This table brings together 10 oxygen interstitials and reports their maximum shift of a host atom and defect formation energy, which we compute with MACE-MPA-0+D3(BJ) in MACE 0.3.16.

| crystal | crystal structure | defect | max. shift of a host atom (Å) | defect formation energy (eV) |
|---|---|---|---|---|
| ZrSe2 | CdI2 type | O interstitial, cell of 28 atoms | 0.935 | −1.9 |
| Te | C2 | O interstitial, −2% biaxial strain in the (11-20) plane, cell of 25 atoms | 0.262 | −0.6 |
| InN | wurtzite | O interstitial, cell of 37 atoms | 0.609 | 0.4 |
| CaCl2 | fluorite | O interstitial, cell of 25 atoms | 0.627 | 0.5 |
| Ta2NbSbO10 | Cm | O interstitial, cell of 29 atoms | 0.723 | 0.6 |
| LiTaO3 | R3c | O interstitial, cell of 41 atoms | 0.634 | 1.8 |
| KBe2BO3F2 | R32 | O interstitial, cell of 37 atoms | 0.546 | 1.8 |
| MgZnO2 | R-3m | O interstitial, −1.6% biaxial strain in the (0001) plane, cell of 29 atoms | 0.609 | 2.2 |
| HfGeO4 | I4_1/a | O interstitial, cell of 25 atoms | 0.843 | 2.5 |
| ZnO | wurtzite | O interstitial, cell of 37 atoms | 0.766 | 4.8 |

At the top of the range in defect formation energy stands the O interstitial in ZnO with 4.8 eV. At the bottom stands the O interstitial in ZrSe2 with −1.9 eV. We find no clear connection between the defect formation energy and the maximum shift of a host atom among these crystals.

Each defect is neutral, and its energy counts atoms as exchanged with the pure elements.